The table below lists the elastic constant C13, shear modulus and Fermi velocity of 9 crystals that contain niobium. All values were calculated with PBEsol in the unnamed plane-wave code.

| crystal | C13 (GPa) | shear modulus (GPa) | mean Fermi velocity (×10⁵ m/s) |
|---|---|---|---|
| NbWC (P3m1) | 180.3 | 159 | 6.349 |
| TaNbN (P3m1) | 201.5 | 131 | 6.367 |
| NbRu2 (I4/mmm) | 188.3 | 75 | 4.298 |
| NbPt2 (I4/mmm) | 177.2 | 70 | 4.661 |
| NbAlCO (P3m1) | 88.5 | 62 | 3.694 |
| NbAl2Ni (I-4m2) | 116.4 | 49 | 2.885 |
| Nb2CuRu (I4/mmm) | 181.6 | 47 | 4.533 |
| HfNbSi (P3m1) | 111.4 | 42 | 4.456 |
| TiNb3 (P4/mmm) | 131.1 | 16 | 3.872 |

The elastic constant C13 and the Fermi velocity mostly rise together in this table. Compare NbRu2 with NbPt2. The elastic constant C13 is 188.3 GPa for NbRu2 and 177.2 GPa for NbPt2. The Fermi velocity, however, is 4.298 ×10⁵ m/s for NbRu2 and 4.661 ×10⁵ m/s for NbPt2, so it is lower for NbRu2. With an elastic constant C13 of 180.3 GPa, NbWC is close to NbPt2 at 177.2 GPa. Its Fermi velocity of 6.349 ×10⁵ m/s, however, lies well apart from the 4.661 ×10⁵ m/s of NbPt2. Of all crystals in the table, TaNbN has the highest Fermi velocity, at 6.367 ×10⁵ m/s. The lowest Fermi velocity belongs to NbAl2Ni, at 2.885 ×10⁵ m/s.